# Values of elastic constant C11, elastic constant C12, shear modulus and Debye temperature for a set of crystals of three elements

Here are 10 crystals of three elements with their elastic constant C11, elastic constant C12, shear modulus and Debye temperature, calculated with PBEsol+D3 using SIESTA 5.4.2.

```
crystal  structure  C11 (GPa)  C12 (GPa)  shear modulus (GPa)  elastic Debye temperature (K)
GaAlN2        P3m1     367.51        138                  113                            727
ZnIn2O4     spinel     218.40        124                   59                            426
LiInS2        R-3m     131.65         35                   42                            394
KBiO3          R-3     120.46         68                   24                            264
Al2SbAs       P3m1     109.49         44                   33                            320
GaAlSb2       P3m1      98.94         37                   30                            267
Ca2AsBr       R-3m      78.43         23                   25                            288
MgCdSe2        R3m      77.52         45                   14                            194
Mg4TeS3       P3m1      76.69         45                   14                            266
ZnCdTe2       P3m1      72.49         42                   16                            178
```

In terms of Debye temperature, the range runs from 178 K for ZnCdTe2 up to 727 K for GaAlN2. On the whole, the Debye temperature rises with the shear modulus in this table. Against this, ZnCdTe2 has a higher shear modulus than Mg4TeS3 (16 GPa against 14 GPa), while its Debye temperature is lower: 178 K against 266 K. Averaged over the 3 crystals that contain aluminium, the Debye temperature comes to 438 K. For the rest it is 287 K.